Calculated maximum shift of a host atom, density of states near the Fermi level and outward shift of the neighbours for niobium vacancies

For 11 niobium vacancies, the maximum shift of a host atom, density of states near the Fermi level and outward shift of the neighbours were calculated with PBE. The calculations were done in VASP. The table shows the results.

```
crystal     crystal structure                                              defect  max. shift of a host atom (Å)  DOS within 0.4 eV of the Fermi level (states/eV per atom)  mean outward shift of neighbours (Å)
HfTaNbC3                 I4mm                        Nb vacancy, cell of 29 atoms                          0.140                                                      0.254                                 0.063
Nb5CN4                   I4/m  Nb vacancy (next to 1 C and 5 N), cell of 29 atoms                          0.169                                                      0.355                                -0.008
Ti2TaNbRu4             P4/mmm                        Nb vacancy, cell of 31 atoms                          0.096                                                      0.515                                -0.007
TaNbN2                     Cm          Nb vacancy (site 1 of 2), cell of 23 atoms                          0.155                                                      0.224                                 0.129
NbH2                 fluorite                        Nb vacancy, cell of 23 atoms                          0.040                                                      0.396                                -0.040
Nb3Os                   Pm-3n                        Nb vacancy, cell of 31 atoms                          0.265                                                      0.784                                -0.032
Ta2NbC3                 P-3m1                        Nb vacancy, cell of 23 atoms                          0.107                                                      0.284                                 0.032
HfNb2VC4                  R3m          Nb vacancy (site 1 of 2), cell of 31 atoms                          0.101                                                      0.343                                 0.015
TaNb2Ru9               P4/mmm                        Nb vacancy, cell of 23 atoms                          0.152                                                      1.234                                -0.098
TiNb3Al2C2               P3m1          Nb vacancy (site 2 of 3), cell of 31 atoms                          0.097                                                      0.354                                 0.047
NbW2                   I4/mmm                        Nb vacancy, cell of 26 atoms                          0.032                                                      0.653                                -0.029
```

The largest outward shift of the neighbours in the table belongs to the Nb vacancy in TaNbN2 (0.129 Å). The smallest outward shift of the neighbours belongs to the Nb vacancy in TaNb2Ru9 (-0.098 Å). The columns for outward shift of the neighbours and density of states near the Fermi level show a trend. The density of states near the Fermi level mostly decreases as the outward shift of the neighbours increases. The trend does not hold for the Nb vacancy in NbW2 and the Nb vacancy in NbH2. The Nb vacancy in NbW2 has an outward shift of the neighbours of -0.029 Å, while the Nb vacancy in NbH2 has -0.040 Å. However, the Nb vacancy in NbW2 has a density of states near the Fermi level of 0.653 states/eV per atom, which is higher than the 0.396 states/eV per atom of the Nb vacancy in NbH2.